Below are 8 crystals of space group P1 that contain arsenic, each with its band gap, lattice parameter a, lattice parameter b and formation energy as calculated with PBE in the unnamed code.

\begin{tabular}{lrrrr}
\hline
crystal & band gap (eV) & a (Å) & b (Å) & formation energy (eV/atom) \\
\hline
Al3Ga2InAs6 & 0.737 & 7.8823 & 8.197 & -0.38 \\
In7Sb3As3P & 0.000 & 7.7605 & 7.766 & -0.17 \\
AlIn5SbAs3P2 & 0.000 & 7.0691 & 7.457 & -0.24 \\
Al2In4As5P & 0.348 & 7.3224 & 7.324 & -0.32 \\
AlIn5SbAs3PN & 0.000 & 6.8899 & 7.258 & -0.13 \\
Al3In3Sb2AsP3 & 0.000 & 7.2351 & 7.236 & -0.28 \\
Al5InSbAs3P2 & 1.148 & 6.7342 & 7.084 & -0.42 \\
AlIn5SbAs3N2 & 0.000 & 6.6673 & 7.078 & -0.04 \\
\hline
\end{tabular}

The lattice parameter a ranges from 6.6673 Å for AlIn5SbAs3N2 up to 7.8823 Å for Al3Ga2InAs6. Crystals with a larger lattice parameter b mostly have a larger lattice parameter a too. Compare AlIn5SbAs3P2 and Al2In4As5P. The lattice parameter b of AlIn5SbAs3P2 is larger, 7.457 Å against 7.324 Å, but its lattice parameter a is smaller: 7.0691 Å against 7.3224 Å.